# Data for crystals that contain lithium: calculated Young's modulus, Poisson's ratio and bulk modulus

The table below lists the Young's modulus, Poisson's ratio and bulk modulus of 12 crystals that contain lithium. All values were calculated with PBE in VASP 6.6.1.

```
crystal     structure  Young's modulus (GPa)  Poisson's ratio  bulk modulus (GPa)
Li2HgI4         P-42m                   12.3           0.2969               10.11
LiPd3      Cu3Au type                  111.0           0.3483              121.97
LiZn2Ru       Heusler                  102.9           0.3422              108.62
Na3Li           Fm-3m                    8.7           0.3484                9.53
Li2TaSbO6         R-3                  252.1           0.2190              149.55
LiCd3      Cu3Au type                   34.4           0.3516               38.69
NaLi3           Fm-3m                   10.4           0.3543               11.93
Li3Cd      Cu3Au type                   27.8           0.2946               22.58
NaLi3Br4        Pm-3m                   36.2           0.2461               23.79
LiTaRu2       Heusler                  181.2           0.3424              191.55
Li4Mg3Bi        Im-3m                   46.2           0.2245               27.97
LiTi2BiO6        Pmm2                   70.0           0.3215               65.33
```

Broadly, the Young's modulus follows the bulk modulus: a higher bulk modulus mostly goes with a higher Young's modulus. LiCd3 and NaLi3Br4 show an exception. The bulk modulus is higher for LiCd3 (38.69 GPa, against 23.79 GPa for NaLi3Br4), yet the Young's modulus of LiCd3 is lower: 34.4 GPa against 36.2 GPa. The highest Young's modulus in the table belongs to Li2TaSbO6 (252.1 GPa). The lowest Young's modulus belongs to Na3Li (8.7 GPa).